**Calculated minimum direct gaps of crystals that contain selenium**

This entry collects the minimum direct gaps of 9 crystals that contain selenium. The values are results of r2SCAN+D3(BJ) calculations performed with VASP. Structural relaxation preceded these calculations and was carried out with PBE+D3(BJ). It should be understood that the mean atomic mass follows from the formula and is not a calculated result.

```json
[
  {"crystal": "Bi2SeO5", "structure": "Aem2", "mean atomic mass (u)": 72.1, "minimum direct gap (eV)": 3.209},
  {"crystal": "ZnSe", "structure": "zinc blende", "mean atomic mass (u)": 72.2, "minimum direct gap (eV)": 1.907},
  {"crystal": "Sn3Se2S4", "structure": "C2/m", "mean atomic mass (u)": 71.4, "minimum direct gap (eV)": 1.348},
  {"crystal": "Sn2SeS3", "structure": "P2_1/m", "mean atomic mass (u)": 68.8, "minimum direct gap (eV)": 1.258},
  {"crystal": "SnSeS", "structure": "P1", "mean atomic mass (u)": 76.6, "minimum direct gap (eV)": 1.243},
  {"crystal": "HgSe", "structure": "P3_221", "mean atomic mass (u)": 139.8, "minimum direct gap (eV)": 0.852},
  {"crystal": "GaInSe2", "structure": "P3m1", "mean atomic mass (u)": 85.6, "minimum direct gap (eV)": 0.758},
  {"crystal": "In4TeSe2S", "structure": "P3m1", "mean atomic mass (u)": 97.1, "minimum direct gap (eV)": 0.628},
  {"crystal": "Bi2Sb2Te5Se", "structure": "R3m", "mean atomic mass (u)": 137.8, "minimum direct gap (eV)": 0.194}
]
```

Taken as a whole, the table shows a smaller minimum direct gap for crystals whose mean atomic mass is higher. The tendency does not hold for Bi2SeO5 and Sn2SeS3. With a mean atomic mass of 72.1 u, Bi2SeO5 lies above Sn2SeS3 at 68.8 u, yet the minimum direct gap of Bi2SeO5 is larger, with 3.209 eV against 1.258 eV.

A further exception is found in HgSe and In4TeSe2S: HgSe has the higher mean atomic mass (139.8 u against 97.1 u), yet its minimum direct gap (0.852 eV) is larger than that of In4TeSe2S (0.628 eV). With respect to mean atomic mass, Bi2SeO5 and Sn3Se2S4 are almost alike, at 72.1 u and 71.4 u. With respect to minimum direct gap, they are not: 3.209 eV against 1.348 eV. The values of minimum direct gap lie between 0.194 eV, found for Bi2Sb2Te5Se, and 3.209 eV, found for Bi2SeO5.